Here are 14 crystals of space group Pmm2 with their shear modulus, volume per atom and bulk modulus. These values come from PET-OMAD-S calculations run in UPET 0.3.1.

```
crystal	shear modulus (GPa)	volume per atom (Å³)	bulk modulus (GPa)
GaIn3Sb3N	20.27	27.2	56.2
In2SbAs	20.49	31.3	45.9
Li4Hf2TaV	23.75	17.8	62.1
MgZn5Se6	24.95	23.0	59.0
AlInSbP	25.68	26.9	57.8
Cu3Ag3Sn2	34.96	16.1	101.9
Al4GaInAs4P2	35.34	22.8	68.6
Ta3NbSi4	59.36	15.6	178.4
Ti3MoSi2Ge2	63.41	14.9	143.5
HfV3Si4	64.10	14.0	155.8
TiCu6Mo	66.20	12.4	162.6
Ta3VSi4	67.23	14.9	183.9
Nb2W2Si3Ge	72.15	15.4	183.0
Ti2Al5Mo	72.18	15.3	118.4
```

Of all the entries, TiCu6Mo has the smallest volume per atom (12.4 Å³), while In2SbAs has the largest (31.3 Å³). There is a general tendency for the volume per atom to be smaller when the bulk modulus is higher, but it is a tendency, not a strict rule. Compare Ta3NbSi4 with Ti3MoSi2Ge2. Although Ta3NbSi4 has the higher bulk modulus, 178.4 GPa against 143.5 GPa, its volume per atom of 15.6 Å³ is larger than that of Ti3MoSi2Ge2, 14.9 Å³. The mean volume per atom is 28.5 Å³ for the 3 crystals that contain antimony and 16.6 Å³ for all the others.